The table below lists the defect formation energy, outward shift of the neighbours, maximum shift of a host atom and density of states near the Fermi level of 17 point defects in crystals that contain copper, all calculated with PBEsol in GPAW.

```
crystal     crystal structure                                                               defect  defect formation energy (eV)  mean outward shift of neighbours (Å)  max. shift of a host atom (Å)  DOS within 0.4 eV of the Fermi level (states/eV per atom)
CuIr                   P4/mmm                                         Ir vacancy, cell of 31 atoms                          1.17                                 -0.03                          0.067                                                      1.287
CuPt                     R-3m                                         Pt vacancy, cell of 31 atoms                          1.72                                 -0.05                          0.056                                                      0.548
Al4CuPt                  I422                                  Cu-on-Al antisite, cell of 24 atoms                          0.76                                 -0.02                          0.141                                                      0.377
Al8Cu3Ru                 C222                    Ru-on-Cu antisite (site 1 of 3), cell of 36 atoms                          0.07                                  0.00                          0.049                                                      0.405
YCu5                   P6/mmm                                          Y vacancy, cell of 35 atoms                          2.19                                 -0.03                          0.205                                                      0.489
Al2Cu                  I4/mcm                                  Al-on-Cu antisite, cell of 24 atoms                          0.38                                  0.07                          0.091                                                      0.312
MgCu4Sn                 F-43m                                         Mg vacancy, cell of 23 atoms                          1.82                                 -0.03                          0.179                                                      0.332
ScCu2IN2                P-6m2                                          N vacancy, cell of 23 atoms                         -0.68                                  0.35                          0.478                                                      0.477
SrTiCuH6                F-43m                                  Ti-on-Sr antisite, cell of 36 atoms                          1.32                                  0.12                          0.320                                                      0.315
Al6Cu3Pt                 P3m1                           Cu vacancy (site 2 of 3), cell of 29 atoms                          0.52                                 -0.05                          0.115                                                      0.254
TiAl2Cu                P4/mmm                                  Al-on-Ti antisite, cell of 32 atoms                          0.40                                 -0.03                          0.131                                                      0.431
ZrCu4Ag                 F-43m                                  Cu-on-Zr antisite, cell of 24 atoms                          2.16                                 -0.03                          0.030                                                      0.476
ZrCuSiAs               P4/nmm                                         Si vacancy, cell of 31 atoms                          2.14                                  0.01                          0.061                                                      0.221
ZnCu2PbS4                 I-4                           Cu vacancy (site 1 of 2), cell of 31 atoms                          1.15                                 -0.04                          0.081                                                      0.324
ZrCuSiP                P4/nmm                                  Si-on-Cu antisite, cell of 32 atoms                          2.24                                  0.02                          0.114                                                      0.306
Hf2Cu                  I4/mmm  Hf vacancy, −1% biaxial strain in the (001) plane, cell of 26 atoms                          3.05                                  0.00                          0.079                                                      0.700
Cu3AgAs4S4                 Pm                           As vacancy (site 2 of 4), cell of 23 atoms                          1.32                                 -0.11                          0.644                                                      0.234
```

Knowing the defect formation energy of a crystal in this table tells us little about its outward shift of the neighbours. The outward shift of the neighbours ranges from -0.11 Å for the As vacancy in Cu3AgAs4S4 up to 0.35 Å for the N vacancy in ScCu2IN2.

The energies below are for neutral defects, with atoms exchanged with the pure elements.